Here we have 16 crystals of space group R3c, and the table gives their minimum optical phonon frequency and volume per atom as we calculate them with MACE-MPA-0 in MACE. Unlike the other columns, the mean atomic mass follows from the formula rather than from the calculations.

```
crystal	min. optical phonon at Γ (cm⁻¹)	volume per atom (Å³)	mean atomic mass (u)
AlBiSe3	39.6	25.660	94.58
LiTaSe3	29.0	22.405	84.96
TaAgS3	30.9	20.307	77.00
CuGeSe3	56.9	21.240	74.62
ZnSiSe3	-30.9	21.329	66.08
BiFeO3	82.2	13.133	62.56
CrBiO3	84.3	12.609	61.79
AlBiO3	72.6	11.617	56.79
LiBiO3	114.4	12.108	52.78
ZrCdO3	82.5	13.522	50.33
FeSbO3	40.8	13.855	45.12
CrInO3	139.0	11.517	42.96
LiNbS3	52.1	19.632	39.21
NaNbO3	99.6	12.602	32.78
CrFeO3	147.7	10.463	31.17
ScTiO3	187.4	11.232	28.16
```

The minimum optical phonon frequency runs from -30.9 cm⁻¹ for ZnSiSe3 up to 187.4 cm⁻¹ for ScTiO3. Minimum optical phonon frequency and volume per atom tend to pull in opposite directions here: a higher minimum optical phonon frequency usually comes with a smaller volume per atom. One exception shows up with CrBiO3 and AlBiO3: CrBiO3 has the higher minimum optical phonon frequency (84.3 cm⁻¹ against 72.6 cm⁻¹), and still its volume per atom is larger, 12.609 Å³ against 11.617 Å³. If we split the table, the 10 crystals that contain oxygen average 105.0 cm⁻¹ in minimum optical phonon frequency, while the rest average 29.6 cm⁻¹. Check the signs in the phonon table. A negative entry means the frequency is imaginary, and with an imaginary frequency the structure cannot stay stable in this form.